# Computed lattice parameter a, density of states near the Fermi level and formation energy for crystals of space group P-3m1 that contain tellurium

For 11 crystals of space group P-3m1 that contain tellurium, we calculated lattice parameter a, density of states near the Fermi level and formation energy with LDA in SIESTA 5.4.2. The results are in the table.

```
crystal	a (Å)	DOS within 0.2 eV of the Fermi level (states/eV per atom)	formation energy (eV/atom)
PtSnTe4	4.099	0.463	-0.226
GaTlTeSe	4.053	0.117	-0.209
Zn2Ga2Te5	4.006	0.416	-0.173
Pt2Bi2Te5	4.042	0.497	-0.158
TaSn2Te6	3.898	0.641	-0.115
Ge2Sb2Te5	4.232	0.119	-0.114
PdMoTe4	3.789	0.631	-0.085
GaAuTeSe	3.705	0.624	-0.044
GaCuTeSe	3.843	0.622	0.024
PdWTe4	3.652	0.559	0.046
PdReTe4	3.877	0.927	0.109
```

Across the table, the density of states near the Fermi level ranges from 0.117 states/eV per atom for GaTlTeSe to 0.927 states/eV per atom for PdReTe4. A higher formation energy tends to go with a higher density of states near the Fermi level. The trend fails for PdWTe4 and TaSn2Te6. PdWTe4 has the higher formation energy of the two, 0.046 eV/atom against -0.115 eV/atom. Still, its density of states near the Fermi level is lower, at 0.559 states/eV per atom against 0.641 states/eV per atom. For the 3 crystals that contain palladium, the density of states near the Fermi level averages 0.706 states/eV per atom. The remaining crystals average 0.437 states/eV per atom.